The following table lists 9 crystals that contain antimony together with their Poisson's ratio and bulk modulus, values that were obtained from SevenNet-l3i5 calculations carried out in SevenNet 0.13.0.

```
crystal               Poisson's ratio  bulk modulus (GPa)
Ga2In2SbN3 (P1)                  0.35                  41
AlGa2In2Sb5 (P1)                 0.31                  35
AlIn5Sb2As4 (C222)               0.32                  47
K4Ag2SbAs (Amm2)                 0.30                  16
VFeSb (half-Heusler)             0.43                 208
AlGa2In5Sb5P3 (Pm)               0.31                  44
Cu5Ag7Sn3Sb (Pmm2)               0.43                  85
Fe3NiSb4 (P2/m)                  0.34                 116
Sr4Sb2O (I4/mmm)                 0.29                  38
```

Looking across the table, the bulk modulus is mostly higher where the Poisson's ratio is higher, even if this does not hold for every pair of crystals. The comparison between Ga2In2SbN3 and AlIn5Sb2As4 does not fit this picture. The Poisson's ratio of Ga2In2SbN3 is 0.35, higher than the 0.32 of AlIn5Sb2As4, but the bulk modulus of Ga2In2SbN3 is lower, at 41 GPa compared with 47 GPa.

These results say nothing about whether each crystal can be made in practice, and some of the structures considered are purely hypothetical.